Calculated density and band gap for crystals that contain oxygen

Here we collect 10 crystals that contain oxygen and list their density and band gap. All values were calculated with r2SCAN, using VASP 6.6.1.

```
crystal,density (g/cm³),band gap (eV)
NaLaSi2O6 (P4/mmm),5.47,3.991
TiO2 (P6_3/mmc),1.82,3.776
AlInO3 (cubic perovskite),6.39,0.000
CdSiO3 (R-3c),6.79,3.269
KNbZnWO6 (F-43m),6.44,0.000
YSc3Al2O9 (P3m1),4.35,3.267
TiSiGe2O8 (Cmmm),5.24,2.205
ScTa2InO8 (P2),7.52,4.181
Li3InMo2As2O14 (P-1),4.43,3.279
Sc3InO6 (Pc),4.93,4.415
```

Sorting the table by density does not put the band gap in any recognisable order. Of all the crystals listed, ScTa2InO8 has the highest density (7.52 g/cm³) and TiO2 the lowest (1.82 g/cm³).